Densities of states near the Fermi level of crystals of four elements

For 15 crystals of four elements, we calculated the densities of states near the Fermi level with LDA in Quantum ESPRESSO 7.5, and the results are collected in the table below. Structural relaxation had been carried out beforehand with PBEsol. The mean atomic mass is not a calculated quantity but follows directly from the chemical formula. Calculations of this kind do not show whether all of these crystals can be made, and some of them exist only on paper.

\begin{tabular}{lrrr}
\hline
crystal & structure & mean atomic mass (u) & DOS within 0.2 eV of the Fermi level (states/eV per atom) \\
\hline
AlCd3Pt3As & Pmm2 & 128.05 & 0.277 \\
In3Au3Sb2N2 & P4mm & 120.69 & 0.421 \\
InGeSbTe4 & I-4m2 & 117.09 & 0.418 \\
Zn2AuPtGe2 & R3m & 111.34 & 0.341 \\
Cs2LiGaI6 & P4/mmm & 110.39 & 0.247 \\
Mn2NiAuSb2 & R3m & 101.51 & 0.341 \\
CdCoIrSi & P4mm & 97.91 & 0.540 \\
CoPtSiGe & P2\_1 & 88.68 & 0.383 \\
Si3Ge4Pb2C & R3m & 80.12 & 0.232 \\
HfNbPb2O6 & P4/mmm & 78.18 & 0.366 \\
CoPd2PtSi4 & Pm & 72.40 & 0.244 \\
ZrHfNb2N4 & P-6m2 & 63.94 & 0.361 \\
TiNbAl2Cu4 & Pmm2 & 56.12 & 0.744 \\
LaNiBN & P4/nmm & 55.60 & 0.424 \\
Sr2HfRuO6 & C2/m & 55.08 & 0.325 \\
\hline
\end{tabular}

Among the crystals listed, the highest density of states near the Fermi level is found for TiNbAl2Cu4, at 0.744 states/eV per atom, while Si3Ge4Pb2C has the lowest, at 0.232 states/eV per atom. Comparing the density of states near the Fermi level with the mean atomic mass across the table reveals no clear trend.